# Status of the maximum gap near the Fermi level and change in volume per atom calculations for point defects in crystals that contain strontium

Below are the maximum gap near the Fermi level and change in volume per atom for 14 point defects in crystals that contain strontium. I obtained every value from PBE calculations run in VASP.

```
crystal,crystal structure,defect,max. gap near the Fermi level (eV),change in volume (%)
SrMg2FeH8,P-3m1,"Ga-doped, cell of 36 atoms",1.52,-1.0
Ba3SrNb2O9,P-3m1,"Mo-doped, cell of 30 atoms",2.07,-0.8
BaSr2Ti3O9,P-3m1,11.1% Ni,0.99,-0.8
Ba2SrZr3O9,P-3m1,"La-doped, cell of 30 atoms",3.26,-0.4
BaSrZrHfO6,I-4,"Sb-doped, cell of 40 atoms",2.11,0.5
Sr2CaO3,P-3m1,"8.33% N, −2.4% biaxial strain in the (0001) plane",2.37,0.7
SrHfO3,Imma,"Ba-doped, cell of 30 atoms",3.97,1.0
Sr4Se3S,R-3m,"I-doped, cell of 32 atoms",2.19,1.5
SrCl2,fluorite,"Ba-doped, cell of 24 atoms",5.21,1.8
BaSrZr2O6,I-42m,16.7% N,2.12,1.9
BaSrCl2F2,Imma,"I-doped, cell of 24 atoms",5.04,4.0
SrTi2PbO6,P4mm,12.5% Bi,0.98,10.3
BaSrTi2O6,R3m,16.7% Cl,1.78,12.2
SrZrNb2O8,C2,12.5% As,1.00,16.1
```

I find the largest change in volume per atom for SrZrNb2O8 with 12.5% As, at 16.1 %, and the smallest change in volume per atom for Ga-doped SrMg2FeH8, at −1.0 %. The values of maximum gap near the Fermi level do not follow the change in volume per atom in any obvious way. For the 3 entries that contain titanium, I get a mean change in volume per atom of 7.2 %. The other crystals give a mean of 2.3 %.